## Calculated values: mean nearest-neighbour distance and density of crystals of space group Pm

For 13 crystals of space group Pm, the mean nearest-neighbour distance and density were computed with MACE-MPA-0 using MACE, and the results are given in the table. As a quantity determined by the formula, the mean atomic mass is not among the calculated results.

```
crystal	mean nearest-neighbour distance (Å)	density (g/cm³)	mean atomic mass (u)
BaSrPb2S4O16	1.675	4.96	42.65
Sc2Al3B3N8	1.723	3.43	19.71
MgZn7O8	2.000	5.11	38.12
Al2In2CdHgO8	2.020	6.70	51.76
Ta3NbC2	2.192	13.15	109.96
Ni2Pd2Si3Ge	2.377	7.31	60.89
CoNi2RuGe4	2.390	8.39	70.99
Pt3IrSi4	2.429	12.29	111.22
Ti2PdPtSi4	2.444	7.26	63.70
MgZn3Se3S	2.460	4.29	61.18
AlIn7AsP7	2.537	4.45	70.15
SiGe3Sn4	2.541	5.25	90.10
Pb2TeSe	3.148	7.85	155.24
```

Of the crystals listed, Ta3NbC2 has the highest density, at 13.15 g/cm³, and Sc2Al3B3N8 has the lowest, at 3.43 g/cm³. In most cases, a crystal with a higher density than another also has the higher mean atomic mass of the two. Compared with AlIn7AsP7, Al2In2CdHgO8 has a higher density (6.70 g/cm³ versus 4.45 g/cm³) but a lower mean atomic mass (51.76 u versus 70.15 u), contrary to the general pattern. Despite heavier atoms, AlIn7AsP7 is less dense than Al2In2CdHgO8. Its volume per atom of 26.174 Å³, compared with 12.821 Å³ for Al2In2CdHgO8, accounts for this, since density is mean atomic mass over volume per atom.